Table of band gap, surface energy and ionisation energy for films that contain phosphorus

7 films that contain phosphorus. Columns: band gap, surface energy and ionisation energy. Values calculated with PBE, run in VASP.

| crystal | crystal structure | film | band gap (eV) | surface energy (J/m²) | ionisation energy (eV) |
|---|---|---|---|---|---|
| In5AsP4(100) | Imm2 | 4.2 Å | 1.768 | 0.440 | 5.33 |
| AlGaTlP3(010) | Imm2 | 4.0 Å | 1.369 | 0.500 | 5.28 |
| Ga3SbAsP(010) | Cm | 6.2 Å | 0.286 | 0.567 | 4.96 |
| BaCuP(11-20) | P6_3/mmc | 6.3 Å | 0.358 | 0.682 | 3.18 |
| AlGa2P3(100) | Cmc2_1 | 5.8 Å | 1.211 | 0.693 | 5.69 |
| Al5GaAs4P2(010) | Cm | 6.0 Å | 0.365 | 0.836 | 5.32 |
| Al5AsP4(100) | I-4 | 17.6 Å | 0.579 | 1.451 | 5.13 |

Where the band gap is larger, the ionisation energy is mostly higher too. Counterexample: band gap of In5AsP4(100) is larger than that of AlGa2P3(100) (1.768 eV, 1.211 eV), yet the ionisation energy of In5AsP4(100) is lower (5.33 eV, 5.69 eV).

The band gap of BaCuP(11-20) (0.358 eV) is close to that of Al5GaAs4P2(010) (0.365 eV), but their ionisation energy values are 3.18 eV and 5.32 eV. The largest band gap belongs to In5AsP4(100) (1.768 eV) and the smallest to Ga3SbAsP(010) (0.286 eV).